Results for crystals of space group I-4, minimum direct gaps

For 17 crystals of space group I-4 I computed the minimum direct gaps with HSE06@PBE in GPAW, and the results are collected in the table below. The crystal structures were relaxed beforehand with r2SCAN. The mean atomic mass column comes straight from the chemical formula rather than from the calculations.

```json
[
  {"crystal": "ZnIn2S4", "minimum direct gap (eV)": 2.56, "mean atomic mass (u)": 60.47},
  {"crystal": "SiGeO4", "minimum direct gap (eV)": 6.85, "mean atomic mass (u)": 27.45},
  {"crystal": "Mg4HgTe5", "minimum direct gap (eV)": 2.42, "mean atomic mass (u)": 93.58},
  {"crystal": "ZnGaInTe4", "minimum direct gap (eV)": 1.64, "mean atomic mass (u)": 108.62},
  {"crystal": "Si9Pb", "minimum direct gap (eV)": 1.66, "mean atomic mass (u)": 46.00},
  {"crystal": "Ga2HgSe4", "minimum direct gap (eV)": 1.77, "mean atomic mass (u)": 93.70},
  {"crystal": "In2HgTe4", "minimum direct gap (eV)": 1.16, "mean atomic mass (u)": 134.38},
  {"crystal": "MgZnSi2As4", "minimum direct gap (eV)": 1.80, "mean atomic mass (u)": 55.69},
  {"crystal": "Si9Ge", "minimum direct gap (eV)": 1.85, "mean atomic mass (u)": 32.54},
  {"crystal": "AlGaAg2Se4", "minimum direct gap (eV)": 1.78, "mean atomic mass (u)": 78.54},
  {"crystal": "Zn4HgTe5", "minimum direct gap (eV)": 1.58, "mean atomic mass (u)": 110.01},
  {"crystal": "AlTlCdTe4", "minimum direct gap (eV)": 1.17, "mean atomic mass (u)": 122.02},
  {"crystal": "InPS4", "minimum direct gap (eV)": 3.57, "mean atomic mass (u)": 45.67},
  {"crystal": "MgZn4S5", "minimum direct gap (eV)": 3.53, "mean atomic mass (u)": 44.61},
  {"crystal": "In2CdTe4", "minimum direct gap (eV)": 1.51, "mean atomic mass (u)": 121.78},
  {"crystal": "Ga2HgS4", "minimum direct gap (eV)": 2.63, "mean atomic mass (u)": 66.90},
  {"crystal": "Si9C", "minimum direct gap (eV)": 1.71, "mean atomic mass (u)": 26.48}
]
```

As a rough rule in this table, the mean atomic mass is lower for crystals whose minimum direct gap is larger, although not every pair follows it. The trend breaks for Ga2HgS4 relative to Si9C, where a larger minimum direct gap (2.63 eV rather than 1.71 eV) comes with a mean atomic mass that is higher, namely 66.90 u rather than 26.48 u. SiGeO4 has the largest minimum direct gap in the table at 6.85 eV, while In2HgTe4 has the smallest at 1.16 eV.